# Summary of density of states near the Fermi level and mean nearest-neighbour distance across crystals that contain tin

Entries: 15 crystals that contain tin. Columns: density of states near the Fermi level and mean nearest-neighbour distance, as calculated with PBE in GPAW.

| crystal | DOS within 0.2 eV of the Fermi level (states/eV per atom) | mean nearest-neighbour distance (Å) |
|---|---|---|
| Ag3Sn (Pmmn) | 0.290 | 2.98 |
| Li4InAgSn2 (R-3m) | 0.333 | 2.83 |
| Zn4SnTe4Se (P4mm) | 0.333 | 2.82 |
| LaOs3Sn2 (P6/mmm) | 1.176 | 2.80 |
| SrTaSi2Sn2 (Amm2) | 0.542 | 2.79 |
| Al2Sn (Pnnm) | 0.478 | 2.71 |
| GeSn2 (P-3m1) | 0.105 | 2.70 |
| CuPtSn2 (Pnnm) | 0.382 | 2.69 |
| ZnNiRuSn (P4mm) | 0.404 | 2.65 |
| Ni3AuSn2 (P-3m1) | 0.430 | 2.62 |
| Y2NiSnS6 (P-6m2) | 0.318 | 2.46 |
| Sc6InSnC2 (Fm-3m) | 0.357 | 2.46 |
| Nb2SnC (P6_3/mmc) | 0.450 | 2.40 |
| MoSnO4 (Cmmm) | 0.311 | 2.05 |
| BaAl2SnO6 (P4/mmm) | 0.237 | 2.04 |

Of all entries, LaOs3Sn2 has the highest density of states near the Fermi level at 1.176 states/eV per atom, while GeSn2 has the lowest at 0.105 states/eV per atom. In this set, the mean nearest-neighbour distance does not follow the density of states near the Fermi level in any clear way.